# Calculated density of states near the Fermi level, volume per atom and Fermi velocity for crystals that contain vanadium

The table holds calculated density of states near the Fermi level, volume per atom and Fermi velocity. It covers 10 crystals that contain vanadium. The calculations used LAK in VASP 6.6.1. The mass column needs no calculation. The formula fixes it.

| crystal | structure | DOS within 0.2 eV of the Fermi level (states/eV per atom) | volume per atom (Å³) | mean atomic mass (u) | mean Fermi velocity (×10⁵ m/s) |
|---|---|---|---|---|---|
| VMo | CsCl type | 0.8 | 14.94 | 73.45 | 5.6 |
| VSi2 | I4/mmm | 0.4 | 12.71 | 35.70 | 5.5 |
| VW | CsCl type | 0.9 | 14.85 | 117.39 | 5.4 |
| NbV | Cmmm | 1.5 | 16.55 | 71.92 | 4.1 |
| VAl | Cmmm | 0.6 | 14.42 | 38.96 | 4.0 |
| VAl | WC type | 0.6 | 14.57 | 38.96 | 3.9 |
| VAlMo | I4mm | 0.5 | 15.14 | 57.96 | 3.1 |
| V2Ni | antifluorite | 1.8 | 14.84 | 53.53 | 2.3 |
| TiVN2 | Pmm2 | 0.8 | 9.42 | 31.71 | 2.1 |
| VNiSi | half-Heusler | 1.0 | 13.87 | 45.91 | 1.6 |

The volume per atom is largest for NbV, 16.55 Å³, and smallest for TiVN2, 9.42 Å³. The mean atomic mass and the volume per atom tend to rise together. A higher mean atomic mass usually comes with a larger volume per atom. An exception: VW has a higher mean atomic mass than NbV (117.39 u against 71.92 u). Its volume per atom is smaller all the same (14.85 Å³ against 16.55 Å³).